## On the defect formation energy, outward shift of the neighbours and maximum shift of a host atom of gallium vacancies in crystals that contain phosphorus

Calculations with PBEsol in the unnamed plane-wave code gave the defect formation energy, outward shift of the neighbours and maximum shift of a host atom listed here for 10 gallium vacancies in crystals that contain phosphorus.

| crystal | crystal structure | defect | defect formation energy (eV) | mean outward shift of neighbours (Å) | max. shift of a host atom (Å) |
|---|---|---|---|---|---|
| GaP | zinc blende | Ga vacancy, cell of 31 atoms | 3.6 | -0.15 | 0.151 |
| AlGa3In2P6 | P3m1 | Ga vacancy (site 2 of 3), cell of 35 atoms | 4.4 | -0.08 | 0.203 |
| Mg2VGaP4 | I-4 | Ga vacancy, cell of 31 atoms | 2.6 | -0.67 | 1.440 |
| Ga2AsP | P-4m2 | Ga vacancy, cell of 31 atoms | 3.8 | -0.26 | 0.381 |
| Ga5PN4 | R3m | Ga vacancy (site 2 of 5), cell of 29 atoms | 5.8 | 0.25 | 0.279 |
| Ga6PN5 | Cm | Ga vacancy (site 2 of 6), cell of 23 atoms | 6.1 | 0.23 | 0.304 |
| Al5Ga3AsP7 | R3m | Ga vacancy (site 2 of 3), cell of 47 atoms | 4.6 | -0.19 | 0.240 |
| GaIn3Sb3P | Pmm2 | Ga vacancy, cell of 31 atoms | 2.0 | -0.40 | 0.415 |
| Ga5InP6 | Cm | Ga vacancy (site 3 of 3), cell of 35 atoms | 4.3 | -0.17 | 0.312 |
| Ga2InP3 | P6_3mc | Ga vacancy (site 1 of 2), cell of 35 atoms | 4.1 | -0.26 | 0.686 |

For defect formation energy, the extremes were the Ga vacancy in Ga6PN5 at 6.1 eV and the Ga vacancy in GaIn3Sb3P at 2.0 eV. As a tendency, crystals with a higher defect formation energy also showed a larger outward shift of the neighbours. The Ga vacancy in Al5Ga3AsP7 and the Ga vacancy in GaP went against this. The Ga vacancy in Al5Ga3AsP7 had the higher defect formation energy, 4.6 eV against 3.6 eV, but its outward shift of the neighbours, -0.19 Å, was smaller than the -0.15 Å of the Ga vacancy in GaP. We considered neutral defects only, and their energies refer to the pure elements as the source and sink of atoms.